Table of magnesium-doped crystals with substitution energy, change in volume per atom and density of states near the Fermi level

The table lists substitution energy, change in volume per atom and density of states near the Fermi level for 7 magnesium-doped crystals. I calculated all values with r2SCAN+rVV10 in the unnamed plane-wave code.

| crystal | crystal structure | defect | substitution energy (eV) | change in volume (%) | DOS within 0.4 eV of the Fermi level (states/eV per atom) |
|---|---|---|---|---|---|
| InAg6Sn | Pmm2 | Mg-doped, cell of 32 atoms | -0.712 | -1.163 | 0.27 |
| ScGeSbTe4 | R3m | Mg-doped, cell of 28 atoms | -2.139 | -0.869 | 0.11 |
| MnAl2FeRh4 | P4/mmm | Mg-doped, cell of 32 atoms | 0.012 | 0.134 | 0.20 |
| Ge2Sb2Te5 | P-3m1 | Mg-doped, cell of 36 atoms | -1.545 | 0.224 | 0.20 |
| ZrAg5 | P4/mmm | Mg-doped, cell of 24 atoms | -0.111 | 0.484 | 0.48 |
| Fe | bcc | Mg-doped, cell of 32 atoms | 0.996 | 1.243 | 0.72 |
| LiNiCu2 | P4/mmm | Mg-doped, cell of 32 atoms | -0.275 | 1.453 | 0.44 |

Where the change in volume per atom is larger, the density of states near the Fermi level is mostly higher as well. Mg-doped MnAl2FeRh4 and Mg-doped InAg6Sn go against this. Mg-doped MnAl2FeRh4 has the larger change in volume per atom (0.134 % against -1.163 %), yet its density of states near the Fermi level is lower: 0.20 states/eV per atom against 0.27 states/eV per atom. Mg-doped LiNiCu2 has the largest change in volume per atom in the table, 1.453 %. Mg-doped InAg6Sn has the smallest, -1.163 %. The defects are neutral, and their energies are for atoms exchanged with the pure elements.